Below are r2SCAN+rVV10 results for 8 crystals that contain indium. The calculations were run in the unnamed code and give the band gap and density of each crystal.

\begin{tabular}{lrrr}
\hline
crystal & structure & band gap (eV) & density (g/cm³) \\
\hline
In3Ni2 & P-3m1 & 0.00 & 8.839 \\
In3NiCu & P3m1 & 0.00 & 8.616 \\
ScInN2 & P4/mmm & 1.04 & 6.517 \\
InTlS2 & I4/mcm & 1.14 & 6.291 \\
In4Se3S & Pm-3m & 0.00 & 6.251 \\
InSe & Pnnm & 0.90 & 6.117 \\
ScIn3N4 & P3m1 & 0.87 & 6.103 \\
GaInAs2 & R3m & 0.16 & 5.486 \\
\hline
\end{tabular}

The data give no sign of a systematic connection between density and band gap. InTlS2 and In4Se3S have nearly the same density, at 6.291 g/cm³ and 6.251 g/cm³. Their band gaps differ clearly, at 1.14 eV and 0.00 eV.